Calculated densities of states at the Fermi level of crystals that contain niobium

We consider here 10 crystals that contain niobium, whose densities of states at the Fermi level were computed with r2SCAN in VASP and are listed in the table that follows. Structural relaxation had been carried out in advance with PBEsol. The mean atomic mass depends only on the formula and is therefore not a calculated quantity.

<table>
<tr><th>crystal</th><th>structure</th><th>DOS at the Fermi level (states/eV per atom)</th><th>mean atomic mass (u)</th></tr>
<tr><td>Ta2NbN3</td><td>P-62m</td><td>0.10</td><td>82.8</td></tr>
<tr><td>Ba2TiNbSe6</td><td>P-3m1</td><td>0.11</td><td>88.9</td></tr>
<tr><td>Sr2TiNbSe6</td><td>P-3m1</td><td>0.13</td><td>79.0</td></tr>
<tr><td>TaNbN2</td><td>P3m1</td><td>0.23</td><td>75.5</td></tr>
<tr><td>TiNbSi3Ge</td><td>C2</td><td>0.24</td><td>49.6</td></tr>
<tr><td>ZrNbCN</td><td>P4/mmm</td><td>0.34</td><td>52.5</td></tr>
<tr><td>TaNbP2</td><td>P3m1</td><td>0.48</td><td>84.0</td></tr>
<tr><td>TaNbC2</td><td>P-6m2</td><td>0.77</td><td>74.5</td></tr>
<tr><td>HfNbNi2</td><td>P4/mmm</td><td>1.04</td><td>97.2</td></tr>
<tr><td>NbCo2</td><td>cubic Laves</td><td>1.39</td><td>70.3</td></tr>
</table>

One looks in vain here for a systematic link between the mean atomic mass and the density of states at the Fermi level.